Calculated volume per atom, maximum zone-centre phonon frequency without LO shift and density for crystals of space group P4_2/mmc

Listed below are 8 crystals of space group P4_2/mmc together with their volume per atom, maximum zone-centre phonon frequency without LO shift and density, as obtained from calculations with PBE in CP2K. No calculation is involved in the mean atomic mass, which is fixed by the chemical formula.

| crystal | mean atomic mass (u) | volume per atom (Å³) | max. phonon at Γ, no LO shift (cm⁻¹) | density (g/cm³) |
|---|---|---|---|---|
| LiPbN | 76.0 | 17.6 | 724.9 | 7.173 |
| NiO | 37.3 | 10.1 | 646.2 | 6.158 |
| LiPbP | 81.7 | 26.7 | 587.1 | 5.072 |
| CuO | 39.8 | 11.4 | 522.1 | 5.787 |
| LiPbAs | 96.4 | 28.8 | 519.2 | 5.547 |
| PtS | 113.6 | 19.2 | 458.8 | 9.835 |
| NiS | 45.4 | 16.1 | 407.9 | 4.670 |
| PdS | 69.2 | 19.5 | 393.0 | 5.889 |

Ordering the crystals by volume per atom shows that the mean atomic mass mostly follows. Those with a larger volume per atom usually have a higher mean atomic mass. Against this tendency, LiPbP has a larger volume per atom than PtS (26.7 Å³ and 19.2 Å³) but a lower mean atomic mass (81.7 u and 113.6 u).